Maximum zone-centre phonon frequency without LO shift, volume per atom and minimum optical phonon frequency of crystals that contain copper

SIESTA was used to calculate the maximum zone-centre phonon frequency without LO shift, volume per atom and minimum optical phonon frequency of 10 crystals that contain copper with PW91, and the results were entered in the table. The mean atomic mass was not a calculated result. It followed directly from the chemical formula.

| crystal | structure | max. phonon at Γ, no LO shift (cm⁻¹) | volume per atom (Å³) | min. optical phonon at Γ (cm⁻¹) | mean atomic mass (u) |
|---|---|---|---|---|---|
| InCuO2 | R-3m | 629.4 | 14.427 | 116 | 52.6 |
| Li2CuO2 | Immm | 627.8 | 10.217 | 240 | 21.9 |
| CuSbF4 | Cmmm | 406.5 | 15.152 | −64 | 43.5 |
| Al2CuAg | Imm2 | 324.8 | 15.423 | 96 | 56.3 |
| ScCu2 | I4/mmm | 254.5 | 14.857 | 161 | 57.3 |
| NaLiCu2Se2 | P4mm | 250.6 | 18.296 | 74 | 52.5 |
| Ta2Cu | P4/mmm | 238.2 | 18.017 | 53 | 141.8 |
| Cu3AuSn4 | C2/m | 220.6 | 20.410 | 47 | 107.8 |
| Na3CuBr4 | P-43m | 173.6 | 31.553 | −35 | 56.5 |
| Na3CuI4 | P-43m | 172.7 | 39.405 | 20 | 80.0 |

The table showed a tendency for crystals of higher maximum zone-centre phonon frequency without LO shift to have a smaller volume per atom. Compared with Li2CuO2, InCuO2 had a higher maximum zone-centre phonon frequency without LO shift, 629.4 cm⁻¹ against 627.8 cm⁻¹, but a larger volume per atom, 14.427 Å³ against 10.217 Å³, contrary to the tendency. Imaginary frequencies were listed as negative numbers in the phonon table. Where one appeared, the structure was not stable in the form given.